Listed below are the mean nearest-neighbour distance and surface energy of 16 films that contain oxygen. The values were calculated with MACE at the MACE-MPA-0+D3(BJ) level.

```
crystal          crystal structure    film  mean nearest-neighbour distance (Å)  surface energy (J/m²)
MgZn3O4(010)                    Cm   6.5 Å                                 1.93                   1.34
LaTaO4(010)                   C2/c  11.4 Å                                 1.97                   1.35
MgZnO2(11-20)                 P3m1   6.5 Å                                 1.93                   1.47
Y2Si2O7(110)                  C2/m   5.4 Å                                 1.75                   1.34
ZrSiO4(110)               I4_1/amd   4.7 Å                                 1.74                   1.46
LaSO(110)                     Cmce   8.0 Å                                 2.20                   1.21
YAuO2(10-10)              P6_3/mmc  15.3 Å                                 2.09                   1.03
MgAlInO4(11-20)                R3m   8.2 Å                                 1.92                   1.42
TiSiO4(010)                   Cmmm  15.6 Å                                 1.82                   1.21
GeO2(100)                 P4_12_12   5.0 Å                                 1.77                   0.60
Ti2O3(100)                    Pnma   7.9 Å                                 1.95                   1.62
CuRhO2(10-10)                 R-3m   4.5 Å                                 1.84                   1.32
RhAgO2(10-10)             P6_3/mmc   5.3 Å                                 2.02                   1.12
ZrO2(100)                 P4_2/nmc  10.8 Å                                 2.06                   1.26
Ta2O5(010)                    Cmmm  13.0 Å                                 1.94                   0.92
HfSO(001)                    P2_13   8.4 Å                                 2.16                   1.80
```

Among the crystals listed, LaSO(110) exhibits the largest mean nearest-neighbour distance, at 2.20 Å, while ZrSiO4(110) exhibits the smallest, at 1.74 Å. The surface energy and the mean nearest-neighbour distance of the listed crystals do not appear to be correlated in any clear way.